Table of surface energy, mean nearest-neighbour distance, work function and density of states near the Fermi level for films with (110) faces

All values in the table come from PBE calculations in VASP 6.6.1, and they cover the surface energy, mean nearest-neighbour distance, work function and density of states near the Fermi level of 10 films with (110) faces.

```
crystal	crystal structure	film	surface energy (J/m²)	mean nearest-neighbour distance (Å)	work function (eV)	DOS within 0.2 eV of the Fermi level (states/eV per atom)
Ni2RuSi6(110)	Immm	6.3 Å	1.11	2.340	4.99	0.329
HfTiN2(110)	P4/mmm	11.1 Å	1.30	2.153	2.44	0.410
AlNiAg(110)	I4mm	8.5 Å	1.19	2.486	4.66	0.455
Al2CuRu(110)	Cmme	6.5 Å	1.62	2.522	4.66	0.518
Mn2ZnNi(110)	P4/mmm	8.3 Å	1.49	2.503	4.40	0.572
TiAlAgRu(110)	F-43m	8.9 Å	1.48	2.558	4.43	0.840
VNiPt(110)	Imm2	8.7 Å	2.05	2.505	5.00	1.178
CoNiMo2(110)	Pmmm	4.3 Å	2.34	2.479	4.80	1.315
Ta(110)	bcc	21.1 Å	2.30	2.838	4.73	1.333
Ca(110)	fcc	5.8 Å	0.53	3.766	2.78	1.619
```

On the whole, the density of states near the Fermi level rises with the mean nearest-neighbour distance in this table. Al2CuRu(110) and CoNiMo2(110) go the other way. The mean nearest-neighbour distance is 2.522 Å for Al2CuRu(110) and 2.479 Å for CoNiMo2(110), so larger for Al2CuRu(110), but the density of states near the Fermi level of Al2CuRu(110) is lower, 0.518 states/eV per atom against 1.315 states/eV per atom. Of all the crystals here, Ca(110) has the largest mean nearest-neighbour distance (3.766 Å) and HfTiN2(110) the smallest (2.153 Å). AlNiAg(110) and CoNiMo2(110) have nearly the same mean nearest-neighbour distance (2.486 Å and 2.479 Å), but clearly different values of the density of states near the Fermi level: 0.455 states/eV per atom against 1.315 states/eV per atom.